Results for crystals of space group P4/mmm: densities of states near the Fermi level

I've put the densities of states near the Fermi level of 6 crystals of space group P4/mmm into the table below. The figures come from PW91 calculations run in PySCF 2.15.1. I should mention that the crystal structures were relaxed beforehand with PBE, not with the method used here. I worked out the mean atomic mass from each formula, so it isn't a product of the calculations.

| crystal | DOS within 0.2 eV of the Fermi level (states/eV per atom) | mean atomic mass (u) |
|---|---|---|
| Sr2FePtO6 | 0.450 | 52.2 |
| Sr2MnPtO6 | 0.555 | 52.1 |
| Sr2NbBiO6 | 0.121 | 57.3 |
| PbBi | 0.518 | 208.1 |
| Pt2SiGe | 0.498 | 122.7 |
| In2TeS | 0.482 | 97.3 |

The density of states near the Fermi level ranges from 0.121 states/eV per atom for Sr2NbBiO6 up to 0.555 states/eV per atom for Sr2MnPtO6. The density of states near the Fermi level does not follow the mean atomic mass in any clear way in this set.